Crystals of space group P4mm and their degree of spin polarisation near the Fermi level, maximum atomic spin moment and density of states near the Fermi level

We calculated the degree of spin polarisation near the Fermi level, maximum atomic spin moment and density of states near the Fermi level of 13 crystals of space group P4mm with PBE, using CP2K, and collected the results in the table. All structures had first been relaxed with a separate method, PBEsol.

| crystal | degree of spin polarisation (%) | max. spin moment of an atom (μB) | DOS within 0.2 eV of the Fermi level (states/eV per atom) |
|---|---|---|---|
| Al3CoNiRh | 21.05 | 0.540 | 0.4 |
| TiSbO3 | 67.31 | 0.793 | 0.3 |
| VPbO3 | 100.00 | 1.083 | 0.2 |
| Mn3GaCo3Ge | 8.74 | 2.401 | 0.8 |
| InFeCuMo | 4.94 | 2.413 | 0.7 |
| MgFeCuMo | 32.05 | 2.647 | 0.7 |
| Mn3In2Ru3C2 | 24.37 | 2.989 | 0.6 |
| Mn3Rh3Sn2 | 5.25 | 3.333 | 0.9 |
| Mn3Ni2Pt3 | 1.25 | 3.645 | 0.9 |
| BaYMnCuO5 | 71.05 | 3.728 | 0.2 |
| Mn2Cu2SbAs | 2.77 | 3.964 | 0.3 |
| Mn2Au2SbAs | 10.97 | 4.149 | 0.5 |
| Mg2MnZnO4 | 26.65 | 4.879 | 0.1 |

There is a clear tendency in the table. Crystals whose degree of spin polarisation near the Fermi level is higher usually have a density of states near the Fermi level that is lower. Not every pair follows this. For MgFeCuMo and Mn2Cu2SbAs the degree of spin polarisation near the Fermi level is 32.05 % and 2.77 %, and the density of states near the Fermi level is 0.7 states/eV per atom and 0.3 states/eV per atom, so MgFeCuMo has the higher degree of spin polarisation near the Fermi level but the higher density of states near the Fermi level. Averaged over the 4 crystals that contain oxygen, the density of states near the Fermi level is 0.2 states/eV per atom. The remaining crystals average 0.6 states/eV per atom.

Some of these crystals exist only on paper, and calculations like these do not show which of them can be made.